This table gives the lattice parameter a and bulk modulus of 11 crystals of space group Fm-3m that contain carbon. The values come from PBEsol calculations run in the unnamed plane-wave code.

| crystal | a (Å) | bulk modulus (GPa) |
|---|---|---|
| Y6Al2C | 9.5904 | 63 |
| Mg2Sc6C | 9.1469 | 63 |
| Zr6AlSnC2 | 8.9996 | 146 |
| Nb6AlSnC2 | 8.5788 | 201 |
| Ti6AlSnC2 | 8.3362 | 163 |
| Zr2Ga6C | 8.3220 | 101 |
| In2Co6CN | 7.5820 | 228 |
| Cr6Cu2CN | 7.5159 | 261 |
| In2Ni6C | 7.4902 | 185 |
| Zn2Ni6C | 7.2056 | 212 |
| Ni6Cu2C | 7.1503 | 222 |

As a rule, a higher bulk modulus comes with a smaller lattice parameter a. The trend is clear but not strict. Against the trend, the lattice parameter a of Nb6AlSnC2 is larger than that of Zr2Ga6C, at 8.5788 Å against 8.3220 Å. This holds although the bulk modulus of Nb6AlSnC2 is higher, at 201 GPa against 101 GPa.

The 3 crystals that contain nickel have a mean lattice parameter a of 7.2820 Å. The other crystals have a mean of 8.5090 Å. The largest value of the lattice parameter a is 9.5904 Å, for Y6Al2C. The smallest is 7.1503 Å, for Ni6Cu2C.